The 11 crystals of space group P3m1 in this table are compared by elastic constant C33, elastic constant C11 and density. The calculations used SevenNet-l3i5 and were run in SevenNet.

| crystal | C33 (GPa) | C11 (GPa) | density (g/cm³) |
|---|---|---|---|
| VSi2C3 | 315 | 315 | 3.668 |
| MgCd5Se3S3 | 79 | 71 | 4.620 |
| Ga2InAs2P | 105 | 100 | 4.901 |
| MgZn2CdTe4 | 70 | 58 | 4.960 |
| Si5SnPbC5 | 207 | 259 | 5.300 |
| LaY2TiO6 | 150 | 125 | 5.660 |
| LuYBi2O6 | 159 | 187 | 8.869 |
| MnFeNi | 494 | 362 | 8.959 |
| Al5NiPt4 | 250 | 133 | 9.575 |
| TiWC | 371 | 333 | 10.684 |
| InAu2Pd | 198 | 95 | 13.685 |

The elastic constant C33 is highest for MnFeNi (494 GPa) and lowest for MgZn2CdTe4 (70 GPa). Crystals with a higher elastic constant C11 tend to have a higher elastic constant C33. LaY2TiO6 and InAu2Pd run against this tendency. Although the elastic constant C11 of LaY2TiO6 is higher, 125 GPa as against 95 GPa, its elastic constant C33 (150 GPa) is lower than that of InAu2Pd (198 GPa).